### Selenium-doped crystals that contain oxygen: distance to the site's neighbours and gap between filled and empty levels

Listed below are 8 selenium-doped crystals that contain oxygen together with their distance to the site's neighbours and gap between filled and empty levels. These values were obtained from calculations with HISS performed in the unnamed plane-wave code.

```
crystal,crystal structure,defect,mean distance to neighbours (Å),gap between filled and empty levels (eV)
SiO2,I-42d,"Se-doped, cell of 24 atoms",2.22,6.18
Na3InP2O8,C2/m,"Se-doped, cell of 42 atoms",2.16,5.45
ZnAl2O4,spinel,"Se-doped, cell of 28 atoms",2.30,4.71
GeO2,Pbcn,"Se-doped, cell of 24 atoms",1.98,4.22
CuScO2,P6_3/mmc,"Se-doped, cell of 32 atoms",2.26,3.76
MgWO4,P2/c,"Se-doped, cell of 24 atoms",2.27,3.44
TiO2,P4_2/mnm,"Se-doped, cell of 48 atoms",2.39,3.02
Ba2LaRuO6,P-1,"Se-doped, cell of 40 atoms",2.39,2.69
```

The distance to the site's neighbours and the gap between filled and empty levels tended to move in opposite directions: where the distance to the site's neighbours was larger, the gap between filled and empty levels was usually smaller. A comparison of Se-doped SiO2 and Se-doped GeO2 gave a contrary result: Se-doped SiO2 had a larger distance to the site's neighbours (2.22 Å, against 1.98 Å for Se-doped GeO2), but its gap between filled and empty levels was larger (6.18 eV, against 4.22 eV).